# Data for crystals of four elements: elastic constant C13 and mean nearest-neighbour distance

Listed here are the elastic constant C13 and mean nearest-neighbour distance of 17 crystals of four elements, each value calculated with PET-MAD-S 1.6 in UPET.

| crystal | structure | C13 (GPa) | mean nearest-neighbour distance (Å) |
|---|---|---|---|
| Cs2Rb2PCl | R-3m | 7 | 3.442 |
| LiIn3Sb2Te2 | P-4m2 | 25 | 2.795 |
| Cd5HgTe3S3 | P3m1 | 32 | 2.642 |
| BaZn2AsP | P4mm | 31 | 2.615 |
| ZnSnSbAs | R3m | 26 | 2.597 |
| Cd4TeSeS2 | P3m1 | 37 | 2.597 |
| Ti2Pt2SiGe | R3m | 112 | 2.536 |
| Al4SbAsP2 | R3m | 35 | 2.429 |
| Ti3Nb3Al2C4 | P3m1 | 104 | 2.265 |
| HfTiVN3 | P3m1 | 166 | 2.132 |
| Ti3Nb2V2N7 | R3m | 222 | 2.099 |
| In2BAs2N | P3m1 | 61 | 2.098 |
| LuGaIn2O6 | R3 | 114 | 2.050 |
| Ta2NbSiC4 | P3m1 | 165 | 2.005 |
| HfCdMoO6 | P312 | 73 | 1.980 |
| Al3Cu3N2F6 | P-4m2 | 74 | 1.939 |
| MgSi2GeN4 | I-4 | 130 | 1.858 |

No crystal here has a mean nearest-neighbour distance above that of Cs2Rb2PCl (3.442 Å) or below that of MgSi2GeN4 (1.858 Å). Crystals with a larger mean nearest-neighbour distance mostly have a lower elastic constant C13. I note HfTiVN3 and Al3Cu3N2F6 as one departure from the rule. The mean nearest-neighbour distance of HfTiVN3 (2.132 Å) is larger than that of Al3Cu3N2F6 (1.939 Å), and still its elastic constant C13, 166 GPa, is higher than 74 GPa. In mean nearest-neighbour distance, HfTiVN3 and In2BAs2N are almost equal, at 2.132 Å and 2.098 Å. In elastic constant C13 they are not, at 166 GPa and 61 GPa.